Computed density and maximum atomic spin moment for crystals that contain tungsten

I ran PBEsol calculations in VASP for 10 crystals that contain tungsten, and the table below gives the density and maximum atomic spin moment that came out of them. The mean atomic mass is listed only for reference, since it follows from the formula rather than from the calculations.

```
crystal,structure,mean atomic mass (u),density (g/cm³),max. spin moment of an atom (μB)
FeW3,R-3m,152,17.14,2.16
MnFeW4B4,P4/m,89,14.27,1.72
TiW,P4/mmm,116,12.05,0.11
CrWN2,R-3m,66,11.71,2.56
FeCo2WP2,Pmn2_1,70,10.32,1.73
Cr2WMoN4,Pmm2,55,10.08,0.94
TiCrWN3,P-3m1,54,9.73,2.01
HfV2WO8,Pmmm,49,7.50,1.67
MgCuW2O8,P2,49,7.46,0.62
HfTi2WO8,Pmmm,49,7.26,0.36
```

- The density follows the mean atomic mass fairly well, in the sense that crystals whose mean atomic mass is higher mostly have a higher density too.
- Not every pair fits, though. TiW has a mean atomic mass of 116 u and MnFeW4B4 one of 89 u, so TiW is the one with the higher mean atomic mass, and still its density of 12.05 g/cm³ is lower than the 14.27 g/cm³ of MnFeW4B4.
- TiW has the heavier atoms, yet it is less dense than MnFeW4B4. This follows from its larger volume per atom, 16.0 Å³ against 10.4 Å³, since density is simply mean atomic mass over volume per atom.
- If you separate out the 3 crystals that contain oxygen, their mean density is 7.41 g/cm³, against 12.19 g/cm³ for the remaining ones.
- The highest density belongs to FeW3 and the lowest density belongs to HfTi2WO8, with values of 17.14 g/cm³ and 7.26 g/cm³.